**Point defects in crystals that contain molybdenum: change in volume per atom, distance to the site's neighbours and substitution energy**

For 8 point defects in crystals that contain molybdenum, change in volume per atom, distance to the site's neighbours and substitution energy were calculated with r2SCAN+rVV10 in VASP and are tabulated below.

```
crystal    crystal structure                      defect  change in volume (%)  mean distance to neighbours (Å)  substitution energy (eV)
Mo2TeSeS2               P3m1   N-doped, cell of 36 atoms                 -1.09                           1.9909                      1.27
MoPI                  P6_3mc   S-doped, cell of 24 atoms                 -1.56                           2.4097                     -1.79
Nb2WMoS8                Pmm2  Ta-doped, cell of 24 atoms                  0.22                           2.4469                     -0.01
Mo4Te7Se                P3m1  As-doped, cell of 36 atoms                 -1.50                           2.5235                      0.66
TiMoTe2S2              P-6m2  In-doped, cell of 24 atoms                  4.42                           2.6421                      2.86
NbMoTeSe3               P3m1  Sc-doped, cell of 24 atoms                  1.47                           2.7477                     -0.85
MoTe2               P6_3/mmc  Ge-doped, cell of 24 atoms                  2.37                           2.8214                      3.35
Mo2Te2SeS               P3m1  Bi-doped, cell of 24 atoms                  4.73                           3.1009                      4.24
```

Among these crystals, Bi-doped Mo2Te2SeS shows the highest substitution energy and S-doped MoPI the lowest, with 4.24 eV and -1.79 eV. Substitution energy and change in volume per atom tend to increase together across the table. N-doped Mo2TeSeS2 and Sc-doped NbMoTeSe3 run against this trend. The substitution energy of N-doped Mo2TeSeS2 is higher (1.27 eV against -0.85 eV), but its change in volume per atom is smaller (-1.09 % against 1.47 %). Energies are given for neutral defects, referenced to the pure elements for exchanged atoms.